Using GPAW, the band gap, electron affinity and ionisation energy were calculated at the PBE level for 8 films that contain sulfur, and the values are summarised in the following table. The crystal structures used in these calculations had previously been relaxed with PBEsol.

| crystal | crystal structure | film | band gap (eV) | electron affinity (eV) | ionisation energy (eV) |
|---|---|---|---|---|---|
| Hg2SeS(010) | Cm | 10.6 Å | 0.75 | 4.7 | 5.42 |
| NaBiS2(010) | Fdd2 | 11.6 Å | 0.91 | 3.9 | 4.85 |
| HfSnS4(110) | Imma | 7.7 Å | 0.94 | 5.2 | 6.16 |
| SnS(010) | Pnma | 8.0 Å | 1.11 | 4.0 | 5.09 |
| Sn2TeS(010) | Cm | 4.3 Å | 1.14 | 3.6 | 4.75 |
| BaAg2S2(11-20) | P-3m1 | 6.5 Å | 1.21 | 2.7 | 3.95 |
| SrCaS2(110) | – | 8 Å, Ca at the surface | 2.34 | 2.3 | 4.64 |
| MgZnS2(11-20) | R3m | 7.8 Å | 2.90 | 3.3 | 6.24 |

The electron affinity broadly decreases as the band gap increases across the table. This tendency is not without exceptions. HfSnS4(110) has a larger band gap than Hg2SeS(010) (0.94 eV against 0.75 eV), yet its electron affinity is larger (5.2 eV against 4.7 eV).

Of the crystals in the table, 3 contain tin. Their mean electron affinity is 4.3 eV, whereas the remaining crystals average 3.4 eV. The largest electron affinity in the table is that of HfSnS4(110) (5.2 eV), and the smallest is that of SrCaS2(110) (2.3 eV).